**Summary of distance to the site's neighbours, change in volume per atom and maximum gap near the Fermi level for point defects in crystals that contain gallium**

The following table contains calculated values of the distance to the site's neighbours, change in volume per atom and maximum gap near the Fermi level for 7 point defects in crystals that contain gallium. The calculations were performed in the unnamed code with r2SCAN.

```
crystal    crystal structure                                                             defect  mean distance to neighbours (Å)  change in volume (%)  max. gap near the Fermi level (eV)
Sc2AlGaN4                I-4                                         In-doped, cell of 32 atoms                             2.14                 2.465                                 3.2
GaAs             zinc blende                                         Br-doped, cell of 54 atoms                             2.78                 2.253                                 0.8
Ga7InP8                I-4m2                                         Se-doped, cell of 32 atoms                             2.56                 1.452                                 1.3
Ba2NbGaO6             P4/mmm                                          N-doped, cell of 40 atoms                             2.01                 0.396                                 1.0
Ga2AsP                    Cm  Al-doped, +2% biaxial strain in the (010) plane, cell of 32 atoms                             2.43                 0.028                                 1.3
GaIn2AsP2                 Cm                                         Hg-doped, cell of 36 atoms                             2.56                -0.236                                 0.7
AlGaInSb3                 Cm                                         Si-doped, cell of 36 atoms                             2.52                -1.462                                 0.7
```

In general, crystals with a larger change in volume per atom also have a larger maximum gap near the Fermi level, although the relation is not strict. This does not hold for Br-doped GaAs and Al-doped Ga2AsP. The change in volume per atom is 2.253 % for Br-doped GaAs and 0.028 % for Al-doped Ga2AsP, whereas the maximum gap near the Fermi level is 0.8 eV for Br-doped GaAs and 1.3 eV for Al-doped Ga2AsP, so that the maximum gap near the Fermi level of Br-doped GaAs is smaller.